**Calculated mean nearest-neighbour distance and formation energy of crystals that contain yttrium**

This table covers 12 crystals that contain yttrium. For each of them it gives the mean nearest-neighbour distance and formation energy. The values come from SevenNet-l3i5 calculations run in SevenNet.

```
crystal      structure  mean nearest-neighbour distance (Å)  formation energy (eV/atom)
LaYAl6           P-6m2                               2.8689                       -0.45
YSc2N3            Immm                               2.2764                       -1.83
YAlCu            P-62m                               2.7422                       -0.48
LiYZrHfO6          I-4                               2.1593                       -3.11
Y3Sb2As           Immm                               3.0027                       -1.26
Y3AlInN5          Imm2                               2.3017                       -1.06
La2YAlO6          P3m1                               2.2323                       -3.03
YAgSe2            P3m1                               2.7400                       -1.09
YAu2P2          I4/mmm                               2.6023                       -0.46
YTaO4             C2/c                               1.9778                       -3.25
YScGaInN4         R-3m                               2.2855                       -0.80
YSc4Al2InN8         Pm                               2.1523                       -1.35
```

The mean nearest-neighbour distance and the formation energy tend to rise together. This holds for most, though not necessarily all, entries. Y3Sb2As does not fit this pattern when set beside YAu2P2. Its mean nearest-neighbour distance is larger, 3.0027 Å against 2.6023 Å. Its formation energy is lower, -1.26 eV/atom against -0.46 eV/atom.